Here we list band gap and formation energy for 10 crystals of space group R3m that contain fluorine. The calculations used PBEsol and were run in SIESTA. Note on mean atomic mass: it is derived from the formula alone.

| crystal | mean atomic mass (u) | band gap (eV) | formation energy (eV/atom) |
|---|---|---|---|
| Ni2NF | 37.60 | 0.0 | -0.415 |
| Co2NF | 37.72 | 0.0 | -0.541 |
| Fe2NF | 36.17 | 0.0 | -0.707 |
| Zn2NF | 40.94 | 0.0 | -0.815 |
| Mg2NF | 20.40 | 0.0 | -1.614 |
| Pb2ClF3 | 84.47 | 3.8 | -2.097 |
| Ca2ClF3 | 28.77 | 6.0 | -3.659 |
| Ba2ClF3 | 61.18 | 6.0 | -3.680 |
| Sr2ClF3 | 44.61 | 5.9 | -3.699 |
| CaHfO2F2 | 48.09 | 4.6 | -3.736 |

Ni2NF has the highest formation energy in the table, -0.415 eV/atom. CaHfO2F2 has the lowest formation energy, -3.736 eV/atom. The table shows a trend. Where the band gap is larger, the formation energy is mostly lower. One exception is Ca2ClF3. It has a larger band gap than CaHfO2F2 (6.0 eV against 4.6 eV), but its formation energy is higher (-3.659 eV/atom against -3.736 eV/atom).